This report covers 9 crystals of space group R-3m. Their entropy at 298 K, basal-plane thermal expansion coefficient at 300 K and density were obtained from PBEsol calculations carried out in VASP and are given in the following table.

| crystal | entropy at 298 K (J/(K·mol of atoms)) | basal-plane thermal expansion coefficient at 300 K (×10⁻⁶/K) | density (g/cm³) |
|---|---|---|---|
| Ba2NCl | 40.62 | 16.61 | 5.0 |
| LuTlTe2 | 51.34 | 14.22 | 8.2 |
| LuTlSe2 | 46.73 | 13.25 | 8.3 |
| LuTlS2 | 40.24 | 11.90 | 7.7 |
| NiRu | 30.72 | 9.05 | 11.0 |
| ZrTiN2 | 17.34 | 6.91 | 6.6 |
| TaNbC2 | 19.11 | 5.42 | 11.3 |
| Al4C3 | 12.68 | 5.29 | 3.0 |
| B | 5.29 | 3.64 | 2.5 |

In general, the larger the basal-plane thermal expansion coefficient at 300 K, the higher the entropy at 298 K, with some exceptions. This does not hold for Ba2NCl and LuTlTe2. The basal-plane thermal expansion coefficient at 300 K is 16.61 ×10⁻⁶/K for Ba2NCl and 14.22 ×10⁻⁶/K for LuTlTe2, while the entropy at 298 K is 40.62 J/(K·mol of atoms) and 51.34 J/(K·mol of atoms), so the entropy at 298 K of Ba2NCl is lower. Of the crystals in the table, Ba2NCl has the largest basal-plane thermal expansion coefficient at 300 K, at 16.61 ×10⁻⁶/K, and B the smallest, at 3.64 ×10⁻⁶/K. In the series LuTlS2 11.90 ×10⁻⁶/K, LuTlSe2 13.25 ×10⁻⁶/K, LuTlTe2 14.22 ×10⁻⁶/K, only one element changes, moving down a single group of the periodic table, and the basal-plane thermal expansion coefficient at 300 K rises at each step. A distinction can be drawn between the 3 crystals that contain lutetium, with a mean basal-plane thermal expansion coefficient at 300 K of 13.12 ×10⁻⁶/K, and the rest, with 7.82 ×10⁻⁶/K.